Computed density of states near the Fermi level and mean nearest-neighbour distance for crystals that contain silicon

For 8 crystals that contain silicon, we calculated density of states near the Fermi level and mean nearest-neighbour distance with r2SCAN in VASP. The results are in the table.

| crystal | structure | DOS within 0.2 eV of the Fermi level (states/eV per atom) | mean nearest-neighbour distance (Å) |
|---|---|---|---|
| Zr2HfWSi4 | Pm | 0.43 | 2.5454 |
| Pt4SiGe | P-6m2 | 0.40 | 2.5219 |
| TiVSi2Ge2 | C2 | 0.34 | 2.5351 |
| Si3Bi | Im-3m | 0.53 | 2.7508 |
| TiPtIr2Si4 | Pm | 0.44 | 2.4144 |
| Ti4Si3Ge | P2/m | 0.49 | 2.6144 |
| TaSi4Ge4C | R3m | 0.28 | 2.2694 |
| NiPd5Si2Ge | Amm2 | 0.21 | 2.4073 |

Crystals with a higher density of states near the Fermi level mostly have a larger mean nearest-neighbour distance as well. The trend fails for TiPtIr2Si4 and TiVSi2Ge2. TiPtIr2Si4 has the higher density of states near the Fermi level of the two, 0.44 states/eV per atom against 0.34 states/eV per atom. Still, its mean nearest-neighbour distance is smaller, at 2.4144 Å against 2.5351 Å.